**On the maximum atomic spin moment and outward shift of the neighbours of point defects in crystals that contain fluorine**

Here I collect 7 point defects in crystals that contain fluorine together with their maximum atomic spin moment and outward shift of the neighbours. All values come from my own LDA calculations in VASP 6.6.1.

```
crystal    crystal structure                                                                  defect  max. spin moment of an atom (μB)  mean outward shift of neighbours (Å)
CaClF                 P4/nmm  Cl vacancy, +0.75% biaxial strain in the (001) plane, cell of 23 atoms                               0.0                                -0.020
Sr2CaF6                P-3m1                                            Ca vacancy, cell of 35 atoms                               0.2                                 0.186
MgZnF4                  Cmmm                                            Mg vacancy, cell of 23 atoms                               0.2                                 0.128
NiPtF6                   R-3                                            Pt vacancy, cell of 31 atoms                               1.5                                 0.135
SrF2                fluorite                                            Sr vacancy, cell of 23 atoms                               0.2                                 0.148
Li3FeF6                P-31m                              Li vacancy (site 1 of 2), cell of 29 atoms                               3.8                                 0.144
Na2FeCoF6               C2/m                                            Na vacancy, cell of 29 atoms                               3.8                                 0.110
```

The outward shift of the neighbours ranges from -0.020 Å for the Cl vacancy in CaClF up to 0.186 Å for the Ca vacancy in Sr2CaF6. If there is a connection between outward shift of the neighbours and maximum atomic spin moment in these crystals, the table does not show it clearly.